### Crystals of space group C2/m that contain oxygen compared by net spin moment per atom and band gap on the k-point mesh

Calculated values only: net spin moment per atom and band gap on the k-point mesh of 8 crystals of space group C2/m that contain oxygen, obtained with VASP 6.6.1 at the r2SCAN level. Before these calculations, all structures had been relaxed using PBE+U. Gaps under 0.1 eV are given as zero.

| crystal | net moment per atom (μB) | gap on the k-point mesh (eV) |
|---|---|---|
| K2Mn6O13 | 0.86 | 0.00 |
| Na3Mn2IrO6 | 0.67 | 0.00 |
| V6Ag3O13 | 0.32 | 0.00 |
| MnPbBiO5 | 0.25 | 0.82 |
| Li3TiCr3O8 | 0.20 | 2.03 |
| CrSn9O20 | 0.07 | 0.51 |
| LiVCo2O6 | 0.00 | 1.00 |
| TiCrBiO5 | 0.00 | 1.21 |

Sorting by net spin moment per atom puts the crystals roughly, but not strictly, in order of falling band gap on the k-point mesh. Not every pair fits. Li3TiCr3O8 has 0.20 μB for the net spin moment per atom and LiVCo2O6 has 0.00 μB, but the band gap on the k-point mesh of Li3TiCr3O8 (2.03 eV) is larger than that of LiVCo2O6 (1.00 eV). Splitting the table, the 3 crystals that contain chromium give a mean band gap on the k-point mesh of 1.25 eV, and the remaining ones 0.36 eV.